**Crystals that contain aluminium compared by formation energy and maximum atomic spin moment**

For this comparison I took 9 crystals that contain aluminium and calculated their formation energy and maximum atomic spin moment with PBE, using CP2K. No calculation lies behind the mean atomic mass. The formula fixes it.

```
crystal      structure  formation energy (eV/atom)  max. spin moment of an atom (μB)  mean atomic mass (u)
LaTiAl2O6       P4/mmm                      −2.728                              1.18                 33.67
MnAl3O6             R3                      −2.620                              3.92                 23.19
Cr2AlO4       I4_1/amd                      −2.149                              3.38                 27.85
AlCo4SiO8        F-43m                      −1.554                              2.75                 29.91
AlNi2O4         spinel                      −1.499                              1.24                 29.77
Al6CoIr5          Cmmm                      −0.847                              0.75                 98.49
VAl4HgSe8        F-43m                      −0.672                              3.06                 70.80
Mn2Al6Cu3Re       C2/m                      −0.207                              2.80                 54.05
AlCoIr2          P-3m1                      −0.186                              0.00                117.59
```

As a rule of thumb, the maximum atomic spin moment and the mean atomic mass pull in opposite directions here: where the maximum atomic spin moment is larger, the mean atomic mass tends to be lower. The tendency does not hold for VAl4HgSe8 compared with AlNi2O4. Although the maximum atomic spin moment of VAl4HgSe8 is larger (3.06 μB against 1.24 μB), its mean atomic mass, 70.80 u, is higher than the 29.77 u of AlNi2O4. MnAl3O6 has the largest maximum atomic spin moment here (3.92 μB), while AlCoIr2 sits at the other end with 0.00 μB.